### Calculated elastic constant C33 and bulk modulus for crystals that contain carbon

The table below lists the elastic constant C33 and bulk modulus of 13 crystals that contain carbon, calculated with PBEsol in the unnamed code.

```
crystal,structure,C33 (GPa),bulk modulus (GPa)
Sc2PC2,I4/mmm,439.92,154.27
TaCrC2,P4/mmm,628.25,284.09
Ta2VC3,P-3m1,558.33,330.76
Mn6AlAgC2,P4/mmm,360.65,198.84
TaCrC2,R-3m,510.83,292.76
ZrTaC2,R-3m,525.12,289.29
Nb4Ru2CN,P-3m1,463.52,261.79
Ti3AlC2,P6_3/mmc,310.89,168.08
ZrTaC2,P-3m1,526.15,286.66
Mn2FeC6N6,P-31m,133.12,74.77
Ti2Mo2CN,I-4m2,233.28,207.08
TiVC2,P4/mmm,650.77,296.35
TaNb3C4,R-3m,563.86,326.31
```

At the top of the range for bulk modulus was Ta2VC3 with 330.76 GPa. At the bottom was Mn2FeC6N6 with 74.77 GPa. In most cases, the crystals with the higher elastic constant C33 also showed the higher bulk modulus. An exception to this was found in Sc2PC2 compared with Ti2Mo2CN: 439.92 GPa against 233.28 GPa for the elastic constant C33, which is higher for Sc2PC2, but 154.27 GPa against 207.08 GPa for the bulk modulus, which is lower for Sc2PC2. We saw the same kind of deviation for TaCrC2 (P4/mmm) and TaCrC2 (R-3m). Here TaCrC2 (P4/mmm) showed the higher elastic constant C33 (628.25 GPa, compared with 510.83 GPa for TaCrC2 (R-3m)), but the bulk modulus computed for TaCrC2 (P4/mmm), 284.09 GPa, was lower than the 292.76 GPa computed for TaCrC2 (R-3m). The mean bulk modulus was 301.64 GPa among the 6 crystals that contain tantalum and 194.45 GPa among the rest.